Worked example: formation energy, density and mean nearest-neighbour distance for crystals that contain copper

The formation energy, density and mean nearest-neighbour distance of 21 crystals that contain copper are given below. These values come from calculations with PBEsol in the unnamed code. One column is not a calculated result. The mean atomic mass follows from the formula of each crystal.

```
crystal,formation energy (eV/atom),density (g/cm³),mean nearest-neighbour distance (Å),mean atomic mass (u)
KNa2CuO2 (I4mm),-1.1111,2.98,2.105,30.1
RbNaCuBr4 (I-4m2),-1.0436,3.30,2.616,70.2
Y2ScCuAg2O6 (C2),-2.3223,5.56,2.015,49.8
ZnInCuSe3 (Cm),-0.4807,5.66,2.427,80.1
GaCu4AsO8 (I-4m2),-0.8892,5.69,1.826,37.6
LaNb2CuO7 (I-4m2),-2.5814,5.87,2.011,45.5
MgZnCu2O4 (Pmmm),-1.2766,6.27,2.093,35.1
CuSnO3 (R32),-1.1239,6.80,2.029,46.1
Ti2CoCu (P4/mmm),-0.2196,6.83,2.583,54.6
Al6Cu5Ir (Pmmm),-0.3263,7.17,2.553,56.0
BaCu4As2 (R-3m),-0.3524,7.42,2.548,77.3
Ti2CuRu (P4/mmm),-0.3954,7.70,2.631,65.1
LaInCu2 (Heusler),-0.2636,8.13,2.934,95.2
Al3NiCuIr (Cmcm),-0.4428,8.39,2.465,65.9
AlCuAg2 (I-4m2),-0.0763,8.58,2.705,76.6
CoCu2Pd3Sn6 (P-3m1),-0.3091,9.02,2.614,101.5
InCu4Sn (F-43m),-0.0042,9.11,2.647,81.3
Ni2CuSn (Pmmm),-0.1338,9.69,2.603,74.9
Ni4CuAgSn2 (Pm),-0.0782,9.87,2.568,80.5
Cu2Rh (CdI2 type),0.0511,10.39,2.534,76.7
CoNi2Cu4Pt (P4/mmm),0.0551,11.28,2.500,78.2
```

The highest density in the table belongs to CoNi2Cu4Pt, at 11.28 g/cm³. The lowest belongs to KNa2CuO2, at 2.98 g/cm³. A tendency appears when we sort by the density. As the density becomes higher, the formation energy mostly becomes higher. Al3NiCuIr and Ti2CoCu run against this tendency. Although Al3NiCuIr has the higher density (8.39 g/cm³, compared with 6.83 g/cm³ for Ti2CoCu), its formation energy of −0.4428 eV/atom is lower than the −0.2196 eV/atom of Ti2CoCu. Compare Y2ScCuAg2O6 and ZnInCuSe3. Their densities are nearly equal, 5.56 g/cm³ and 5.66 g/cm³. Their formation energies differ clearly, −2.3223 eV/atom against −0.4807 eV/atom.